For 12 crystals of four elements we calculated volume per atom, maximum zone-centre phonon frequency without LO shift and elastic constant C33 with PBE, using the unnamed code, and collected the results in the table.

```
crystal             volume per atom (Å³)  max. phonon at Γ, no LO shift (cm⁻¹)  C33 (GPa)
Mg2HfSiO6 (R3)                    10.275                                688.54     225.01
ScAlAg2O4 (P-3m1)                 12.743                                684.62     374.56
Ti2Mo2CN (I-4m2)                  12.758                                733.90     220.48
GaInCu2O4 (P-6m2)                 12.800                                691.19     368.85
K2TaBiO6 (P4/mmm)                 14.146                                654.37     254.16
GaInAs2N4 (P3m1)                  14.249                                588.23     171.29
ZrZnAgC2 (I-4m2)                  19.147                                605.17     150.32
CaMgHf2P4 (P4/mmm)                19.396                                399.08     237.64
AlGaIn2S6 (R3)                    20.433                                347.36     128.98
AlGaIn2Se6 (R3)                   24.111                                261.97      97.85
ZnPbSeS (R3m)                     26.573                                297.67      75.58
K4ZnAsP (R3m)                     36.205                                377.44      39.84
```

The highest maximum zone-centre phonon frequency without LO shift in the table belongs to Ti2Mo2CN, at 733.90 cm⁻¹. At the other end is AlGaIn2Se6, with 261.97 cm⁻¹. There is a tendency for the maximum zone-centre phonon frequency without LO shift to be lower in crystals whose volume per atom is larger. Compare Ti2Mo2CN with Mg2HfSiO6. With 12.758 Å³, Ti2Mo2CN has a larger volume per atom than Mg2HfSiO6 (10.275 Å³), and still its maximum zone-centre phonon frequency without LO shift of 733.90 cm⁻¹ is higher than that of Mg2HfSiO6, which is 688.54 cm⁻¹. The 4 crystals that contain oxygen have a mean maximum zone-centre phonon frequency without LO shift of 679.68 cm⁻¹. The others average 451.35 cm⁻¹.